**Formation energy and band gap of crystals of space group C2**

Calculations with PBEsol in GPAW 26.7.0 gave the formation energy and band gap of 7 crystals of space group C2, which are listed in the table.

```
crystal      formation energy (eV/atom)  band gap (eV)
TaNb2P3                           -1.09            0.0
ZnCd5Se6                          -0.48            0.0
SiGe4Sn                            0.13            0.3
AlGa2In2As5                       -0.28            0.3
W3Si5Ge                           -0.29            0.0
HfTiGa2As2                        -0.60            0.0
TiMoSi3Ge                         -0.53            0.0
```

In most pairs of crystals, the one with the larger band gap also had the higher formation energy. Of all entries, SiGe4Sn had the highest formation energy, at 0.13 eV/atom, and TaNb2P3 the lowest, at -1.09 eV/atom. The 3 crystals that contain germanium had a mean formation energy of -0.23 eV/atom, the others one of -0.61 eV/atom.

With PBEsol, calculated band gaps usually came out smaller than measured values.